# The formation energy, Young's modulus, longitudinal speed of sound and Poisson's ratio of crystals that contain oxygen

Below are calculated formation energy, Young's modulus, longitudinal speed of sound and Poisson's ratio for 19 crystals that contain oxygen. The calculations used PBE and ran in the unnamed code.

| crystal | structure | formation energy (eV/atom) | Young's modulus (GPa) | longitudinal speed of sound (km/s) | Poisson's ratio |
|---|---|---|---|---|---|
| LuYAl2O6 | Imm2 | -3.240 | 245.20 | 6.865 | 0.28 |
| TiO2 | P3_221 | -3.017 | 41.64 | 6.537 | 0.41 |
| Sr2ScVO6 | I4/m | -2.953 | 134.81 | 6.686 | 0.35 |
| ZrSO | P2_13 | -2.513 | 138.74 | 6.417 | 0.32 |
| HfGeO4 | Cmmm | -2.444 | 277.38 | 6.747 | 0.27 |
| Be2AlGa3O8 | Pm | -2.256 | 143.01 | 7.384 | 0.34 |
| Ba2MnO3 | C2/c | -2.188 | 79.99 | 4.376 | 0.31 |
| Ti2Sn3O10 | Cmmm | -2.152 | 240.35 | 7.369 | 0.29 |
| VWO4 | Cmmm | -2.136 | 289.98 | 6.946 | 0.28 |
| WMoPb2O8 | I-4 | -1.892 | 61.59 | 3.627 | 0.34 |
| MgGe2O5 | Cmcm | -1.848 | 187.14 | 7.372 | 0.30 |
| SiGe3O8 | P2/m | -1.815 | 341.89 | 8.502 | 0.24 |
| HfSiN2O | P2_1 | -1.766 | 110.41 | 5.327 | 0.30 |
| ScGaAu2O4 | P-3m1 | -1.655 | 127.46 | 4.776 | 0.35 |
| TiAg2MoO6 | P4/mmm | -1.580 | 199.64 | 6.645 | 0.31 |
| Si2N2O | Imm2 | -1.574 | 213.44 | 9.409 | 0.21 |
| Ga2InCuO4 | P-6m2 | -1.353 | 164.76 | 5.847 | 0.30 |
| SiGeN2O | P2_1 | -1.050 | 178.69 | 7.364 | 0.20 |
| InAg7O4 | C2/m | -0.152 | 10.24 | 2.977 | 0.47 |

The Poisson's ratio and the Young's modulus tend to move in opposite directions. Where the Poisson's ratio is higher, the Young's modulus is usually lower. Not every crystal fits. LuYAl2O6 has a higher Poisson's ratio than SiGeN2O, 0.28 against 0.20. Yet its Young's modulus is higher, 245.20 GPa against 178.69 GPa. A further case involves Be2AlGa3O8 and HfSiN2O. With a Poisson's ratio of 0.34, Be2AlGa3O8 is ahead of HfSiN2O, which has 0.30. But the Young's modulus of Be2AlGa3O8 comes to 143.01 GPa, and that of HfSiN2O to 110.41 GPa. So the Young's modulus of Be2AlGa3O8 is higher. The Young's modulus ranges from 10.24 GPa for InAg7O4 up to 341.89 GPa for SiGe3O8.